Lattice parameter a, shear modulus and elastic constant C13 of crystals of space group P3m1 that contain phosphorus, calculated values

The following table gives lattice parameter a, shear modulus and elastic constant C13 for 15 crystals of space group P3m1 that contain phosphorus. The values were obtained from PET-MAD-S 1.6 calculations performed with UPET.

```
crystal       a (Å)  shear modulus (GPa)  C13 (GPa)
Mg2PCl         3.93                 21.2       26.5
GaInBiP        4.24                 17.1       33.5
GaB2P3         3.40                 97.2       56.5
YZnAgP2        4.09                 17.4       51.2
Ga2InSbP2      4.06                 30.1       36.1
GaInAsP        4.08                 34.0       32.5
AlGaIn4P6      4.06                 35.0       34.5
AlGa4InP6      3.90                 45.1       33.2
Ga4In2Sb4AsP   4.31                 29.8       25.8
Al2In4Sb5P     4.44                 23.1       26.7
Nb4P3C         3.29                 93.3      153.5
GaInP2         4.00                 38.2       33.6
AlGa2Sb2P      4.19                 32.4       28.9
TaWMo3P5       3.24                126.1      144.1
CaCd2SbP       4.47                 26.9       29.2
```

In general, the lattice parameter a is smaller where the shear modulus is higher, although the trend is not strict. AlGa2Sb2P and Mg2PCl run against this tendency. The shear modulus of AlGa2Sb2P is higher (32.4 GPa against 21.2 GPa), yet its lattice parameter a is larger (4.19 Å against 3.93 Å).

For the 5 crystals that contain antimony, the lattice parameter a averages 4.29 Å. The remaining crystals average 3.82 Å. The largest lattice parameter a in the table belongs to CaCd2SbP (4.47 Å). The smallest belongs to TaWMo3P5 (3.24 Å).